For 6 sheets that contain indium, the electron affinity, band gap and ionisation energy are given in the following table. The values were obtained from calculations with HSEsol in VASP 6.6.1. For the relaxation of the crystal structures, which was done before these calculations, PBE+D3(BJ) had been used.

```
crystal                        form  electron affinity (eV)  band gap (eV)  ionisation energy (eV)
In2SeS                     2 layers                   4.338           2.00                     6.3
GaInS2                     2 layers                   4.377           2.41                     6.8
InSe     parallel, Se over a hollow                   4.445           1.68                     6.1
InS                        2 layers                   4.460           2.21                     6.7
ScInS3                 single layer                   5.656           1.46                     7.1
In2S3         turned 180°, S over S                   5.817           1.67                     7.5
```

- When the crystals are compared in pairs, the one with the larger band gap usually has the smaller electron affinity.
- An exception to this tendency is formed by GaInS2 and In2SeS. The band gap of GaInS2 is larger (2.41 eV against 2.00 eV), yet its electron affinity (4.377 eV) is larger than that of In2SeS (4.338 eV).
- The smallest band gap in this set, 1.46 eV, belongs to ScInS3, and the largest band gap, 2.41 eV, belongs to GaInS2.